The following Fermi velocities of 10 crystals of two elements come from calculations I ran in CP2K 2026.2 with LDA. All structures used here had first been relaxed with PBE. The mean atomic mass is not a calculated result but follows directly from the formula.

| crystal | structure | mean Fermi velocity (×10⁵ m/s) | mean atomic mass (u) |
|---|---|---|---|
| AlCu | C2/m | 9.81 | 45.3 |
| MoP | WC type | 6.07 | 63.5 |
| MnZn3 | Cu3Au type | 5.16 | 62.8 |
| In2Cu | C2/m | 10.80 | 97.7 |
| MnO | rock salt | 3.37 | 35.5 |
| TiAl3 | I4/mmm | 4.57 | 32.2 |
| CrSb | NiAs type | 4.68 | 86.9 |
| InBi | P4/nmm | 6.27 | 161.9 |
| FeSi | CsCl type | 2.81 | 42.0 |
| TiCu | P4/nmm | 3.84 | 55.7 |

- Of all entries, In2Cu shows the highest Fermi velocity (10.80 ×10⁵ m/s) and FeSi the lowest (2.81 ×10⁵ m/s).
- Crystals with a higher mean atomic mass mostly have a higher Fermi velocity as well.
- CrSb goes against this. Its mean atomic mass is higher than that of AlCu (86.9 u against 45.3 u), yet its Fermi velocity is lower (4.68 ×10⁵ m/s against 9.81 ×10⁵ m/s).
- Taking only the 3 crystals that contain copper, the mean Fermi velocity is 8.15 ×10⁵ m/s, compared with 4.70 ×10⁵ m/s for all other entries.